## Minimum direct gaps of crystals of space group R3m that contain oxygen

Using LDA (VWN) in FLEUR, minimum direct gaps were calculated for 6 crystals of space group R3m that contain oxygen, and the table gives the results. The crystal structures were relaxed beforehand with another method, PBE. The mean atomic mass is not a result of the calculations but follows directly from the formula.

```
crystal   minimum direct gap (eV)  mean atomic mass (u)
ScAlMgO4                      4.2                  22.9
Sc2ZnO4                       2.8                  31.3
KNbO3                         3.3                  36.0
Y2ZnO4                        2.2                  43.9
BaTiO3                        2.9                  46.6
ZnAlTlO4                      0.9                  51.5
```

Crystals with a larger minimum direct gap mostly have a lower mean atomic mass, though not without exceptions. Compare KNbO3 with Sc2ZnO4: KNbO3 has the larger minimum direct gap, 3.3 eV against 2.8 eV, and still its mean atomic mass (36.0 u) is higher than that of Sc2ZnO4 (31.3 u). ScAlMgO4 shows the largest minimum direct gap here (4.2 eV), ZnAlTlO4 the smallest (0.9 eV).